The table lists the density of states near the Fermi level and formation energy of 21 crystals of space group R32, calculated with PBE in GPAW 26.7.0.

| crystal | DOS within 0.2 eV of the Fermi level (states/eV per atom) | formation energy (eV/atom) |
|---|---|---|
| SrSc2NbO6 | 0.483 | -2.88 |
| VCrO3 | 0.638 | -2.04 |
| CaZrRu2O6 | 0.517 | -1.85 |
| VFeO3 | 0.910 | -1.73 |
| LaNi2BO6 | 0.596 | -1.48 |
| CaRu2SnO6 | 0.605 | -1.35 |
| FeNiO3 | 0.661 | -0.99 |
| Fe4S3O3 | 0.832 | -0.62 |
| VMo2N3 | 0.547 | -0.62 |
| Ba3Al3SiGe2 | 0.553 | -0.44 |
| Li5Sb | 0.401 | -0.32 |
| Li5As | 0.362 | -0.31 |
| Li5Bi | 0.397 | -0.28 |
| Au5Sn | 0.289 | -0.06 |
| Mg5Ge | 0.464 | -0.02 |
| Mg2Zn | 0.322 | 0.00 |
| PtRu5 | 0.900 | 0.01 |
| In5Sn | 0.475 | 0.02 |
| Zn5Sn | 0.263 | 0.09 |
| Zn5Sb | 0.280 | 0.09 |
| Zn5Pb | 0.265 | 0.14 |

Of all entries, Zn5Pb has the highest formation energy (0.14 eV/atom) and SrSc2NbO6 the lowest formation energy (-2.88 eV/atom). The density of states near the Fermi level tends to fall as the formation energy rises across the table.

Compared with SrSc2NbO6, PtRu5 goes against the tendency. Its formation energy is higher (0.01 eV/atom against -2.88 eV/atom), but its density of states near the Fermi level is higher (0.900 states/eV per atom against 0.483 states/eV per atom). The mean formation energy is -1.62 eV/atom for the 8 crystals that contain oxygen and -0.13 eV/atom for the others.